Calculated formation energy, density and lattice parameter a of crystals of space group Fmmm that contain molybdenum

Calculations with PBE in VASP 6.6.1 give the formation energy, density and lattice parameter a of the 8 crystals of space group Fmmm that contain molybdenum collected in the table. Unlike the other columns, the mean atomic mass was not calculated but taken from the formula.

| crystal | formation energy (eV/atom) | mean atomic mass (u) | density (g/cm³) | a (Å) |
|---|---|---|---|---|
| Zr2Mo | 0.07 | 92.80 | 7.570 | 3.38 |
| W3Mo2Si10 | -0.40 | 68.28 | 8.311 | 4.56 |
| NbMo2 | -0.07 | 94.94 | 9.576 | 3.20 |
| AgMo4 | 0.19 | 98.33 | 10.104 | 3.17 |
| TaMo2 | -0.09 | 124.28 | 12.488 | 3.20 |
| WMo2 | 0.00 | 125.25 | 13.047 | 3.17 |
| W3Mo2 | 0.00 | 148.68 | 15.405 | 3.17 |
| W4Mo | 0.00 | 166.26 | 17.152 | 3.18 |

As a rule, though not always, the crystals whose mean atomic mass is higher are those whose lattice parameter a is smaller. The tendency has exceptions. One is W4Mo, which has a higher mean atomic mass than AgMo4 (166.26 u against 98.33 u) but a lattice parameter a of 3.18 Å, larger than the 3.17 Å of AgMo4.